Using VASP with r2SCAN, we computed the mean nearest-neighbour distance and band gap of 12 sheets that contain magnesium, and the table reports the results.

```
crystal    mean nearest-neighbour distance (Å)  band gap (eV)
Mg2ZnCl6                                 2.480          5.591
Mg2BrCl3                                 2.479          4.395
Mg2Br3Cl                                 2.589          4.295
MgI2                                     2.932          4.273
Mg2IBr3                                  2.660          4.229
MgO                                      1.979          3.535
Mg2Br3F                                  2.474          3.063
MgGe2SnO4                                2.023          2.841
MgC12                                    1.504          0.000
MgGe12                                   2.402          0.000
MgSi12                                   2.299          0.000
MgB12                                    1.740          0.000
```

Crystals with a larger band gap tend to have a larger mean nearest-neighbour distance as well, although the trend is not strict. An example that departs from the trend is Mg2ZnCl6. Its band gap of 5.591 eV lies above the 4.273 eV of MgI2, yet its mean nearest-neighbour distance is smaller: 2.480 Å against 2.932 Å.